## Mean nearest-neighbour distance and Fermi velocity for a set of crystals that contain tellurium

For 8 crystals that contain tellurium we computed the mean nearest-neighbour distance and Fermi velocity at the PBE level in VASP. The results are given in the following table.

```json
[
  {"crystal": "PtTeSe", "structure": "P3m1", "mean nearest-neighbour distance (Å)": 2.6272, "mean Fermi velocity (×10⁵ m/s)": 4.76},
  {"crystal": "CuSbTe2", "structure": "R3m", "mean nearest-neighbour distance (Å)": 2.7088, "mean Fermi velocity (×10⁵ m/s)": 3.62},
  {"crystal": "Mn2TeSe", "structure": "P-6m2", "mean nearest-neighbour distance (Å)": 2.7398, "mean Fermi velocity (×10⁵ m/s)": 3.60},
  {"crystal": "MnPtTe2", "structure": "P-3m1", "mean nearest-neighbour distance (Å)": 2.7993, "mean Fermi velocity (×10⁵ m/s)": 5.59},
  {"crystal": "PdTe", "structure": "NiAs type", "mean nearest-neighbour distance (Å)": 2.8234, "mean Fermi velocity (×10⁵ m/s)": 5.81},
  {"crystal": "AuBiTe2", "structure": "P3m1", "mean nearest-neighbour distance (Å)": 2.8661, "mean Fermi velocity (×10⁵ m/s)": 4.06},
  {"crystal": "ZnCdTe2", "structure": "P4/mmm", "mean nearest-neighbour distance (Å)": 2.9855, "mean Fermi velocity (×10⁵ m/s)": 4.92},
  {"crystal": "TbTe", "structure": "WC type", "mean nearest-neighbour distance (Å)": 3.1764, "mean Fermi velocity (×10⁵ m/s)": 0.71}
]
```

The mean nearest-neighbour distance is largest for TbTe (3.1764 Å) and smallest for PtTeSe (2.6272 Å). We see no clear link between the Fermi velocity and the mean nearest-neighbour distance for these crystals.